**Table of lattice parameters a for crystals of space group Fm-3m**

Calculated values, vdW-DF3-opt1 in Quantum ESPRESSO: lattice parameters a for 11 crystals of space group Fm-3m, one row per crystal. Mean atomic masses follow from the formulas alone. Some of these crystals exist only on paper, and nothing in these calculations tells me whether they can be made.

| crystal | a (Å) | mean atomic mass (u) |
|---|---|---|
| GaCu7 | 7.20 | 64.3 |
| Ba2TiSnO6 | 8.12 | 53.7 |
| Cu7Si | 7.15 | 59.1 |
| Ba2HfNbO6 | 8.24 | 64.2 |
| AlAg7 | 8.12 | 97.8 |
| AlPd7 | 7.77 | 96.5 |
| Al7Cu | 7.91 | 31.6 |
| Ba2ZrSnO6 | 8.31 | 58.1 |
| Cu7Ge | 7.22 | 64.7 |
| Al7Ag | 8.06 | 37.1 |
| Cs2PtCl6 | 10.03 | 74.8 |

I find no clear relation between the mean atomic mass and the lattice parameter a in this table. The lattice parameter a runs from 7.15 Å for Cu7Si up to 10.03 Å for Cs2PtCl6. Mean lattice parameter a: 7.37 Å over the 4 crystals that contain copper, 8.38 Å over all others.